The values below were calculated, not measured. They cover band gaps for 10 crystals of space group Pnma that contain oxygen and were obtained with WC in SIESTA. The crystal structures had been relaxed with PBEsol beforehand. The mean atomic mass was derived from the formula alone.

| crystal | band gap (eV) | mean atomic mass (u) |
|---|---|---|
| LaScO3 | 3.932 | 46.4 |
| LaTiO3 | 0.000 | 47.0 |
| LiFePO4 | 0.166 | 22.5 |
| LaLuO3 | 4.164 | 72.4 |
| Zr2N2O | 0.000 | 45.3 |
| AlHO2 | 5.944 | 15.0 |
| TiO2 | 3.059 | 26.6 |
| LuYO3 | 4.268 | 62.4 |
| CsSO2F | 4.639 | 43.2 |
| ScBiO3 | 2.784 | 60.4 |

The data gave no sign of a clear link between mean atomic mass and band gap. With a mean atomic mass of 46.4 u, LaScO3 was close to LaTiO3 at 47.0 u. In band gap, however, the two stood apart, at 3.932 eV and 0.000 eV.